Listed below are 12 crystals of space group Pm that contain phosphorus together with their band gaps. The values come from HSE06@PBE calculations performed in GPAW 26.7.0. Before these calculations, all structures were relaxed with PBEsol. The mean atomic mass requires no calculation beyond the chemical formula of each crystal.

| crystal | mean atomic mass (u) | band gap (eV) |
|---|---|---|
| Na2PNO6 | 18.70 | 5.20 |
| K2PNO6 | 21.92 | 5.19 |
| Rb2PNO6 | 31.19 | 5.09 |
| Al5GaP6 | 32.54 | 2.29 |
| TaNbP2O8 | 38.65 | 3.14 |
| Al3InP4 | 39.96 | 2.27 |
| Cs2PNO6 | 40.68 | 5.09 |
| Al4Ga4SbP7 | 45.34 | 1.16 |
| AlGa2InP2N2 | 46.40 | 0.96 |
| Al2GaInAsP3 | 50.79 | 1.89 |
| Ga5In3P8 | 58.80 | 1.90 |
| Ga5InSbAs2P3 | 69.00 | 1.02 |

The largest band gap in the table belongs to Na2PNO6 (5.20 eV), and the smallest to AlGa2InP2N2 (0.96 eV). Crystals with a larger band gap tend to have a lower mean atomic mass, although the trend is not without exceptions.

Cs2PNO6 and Al5GaP6 run counter to this tendency. Cs2PNO6 has the larger band gap of the two, 5.09 eV against 2.29 eV, but a higher mean atomic mass, 40.68 u against 32.54 u. Another exception concerns Ga5In3P8 and Al4Ga4SbP7. Although the band gap of Ga5In3P8 (1.90 eV) is larger than that of Al4Ga4SbP7 (1.16 eV), the mean atomic mass of Ga5In3P8 (58.80 u) is higher than that of Al4Ga4SbP7 (45.34 u).